Below are band gap, formation energy, density and mean nearest-neighbour distance for 6 crystals that contain oxygen. Every value comes from PBEsol calculations done in VASP.

```
crystal   structure  band gap (eV)  formation energy (eV/atom)  density (g/cm³)  mean nearest-neighbour distance (Å)
Na2RuO3        C2/m           0.00                      -1.381            4.850                                2.103
Ba3Nb2O8       R-3m           4.47                      -2.971            5.390                                2.028
TaNbV2O8       C222           0.00                      -2.602            5.806                                1.972
La3ReO8        Cmcm           1.83                      -2.915            7.351                                2.076
Cd3CoO4       Pm-3m           0.00                      -0.817            7.803                                2.305
TiIr2WO8       Cmm2           0.46                      -1.772            9.497                                1.928
```

Crystals with a higher formation energy tend to have a smaller band gap, though not in every case. Not every pair follows the tendency. The formation energy of TiIr2WO8 is higher than that of TaNbV2O8 (-1.772 eV/atom versus -2.602 eV/atom), while its band gap of 0.46 eV is larger than the 0.00 eV of TaNbV2O8. A pair worth recording: Ba3Nb2O8 and La3ReO8, nearly matched in formation energy (-2.971 eV/atom, -2.915 eV/atom) but clearly apart in band gap (4.47 eV, 1.83 eV).